Crystals with the rutile structure: density of states near the Fermi level, volume per atom, density and lattice parameter c

This table holds density of states near the Fermi level, volume per atom, density and lattice parameter c for 6 crystals with the rutile structure. The values come from PBEsol calculations run in the unnamed code.

```
crystal  DOS within 0.2 eV of the Fermi level (states/eV per atom)  volume per atom (Å³)  density (g/cm³)   c (Å)
TiS2                                                         0.135                  18.9            3.276  3.3403
Ti2N                                                         0.478                  12.0            5.049  3.0030
TiSe2                                                        0.211                  21.9            5.212  3.4629
IrS2                                                         0.916                  17.2            8.233  3.6871
IrSe2                                                        1.101                  20.4            9.510  3.9012
IrO2                                                         0.468                  10.5           11.809  3.1536
```

There is a tendency for the volume per atom to be larger in crystals whose lattice parameter c is larger. IrS2 and TiS2 go against this. The lattice parameter c is 3.6871 Å for IrS2 and 3.3403 Å for TiS2, while the volume per atom is 17.2 Å³ for IrS2 and 18.9 Å³ for TiS2, so IrS2 has the smaller volume per atom despite its larger lattice parameter c. The volume per atom grows steadily along IrO2 10.5 Å³, IrS2 17.2 Å³, IrSe2 20.4 Å³, where a single element is replaced by the next one down its group.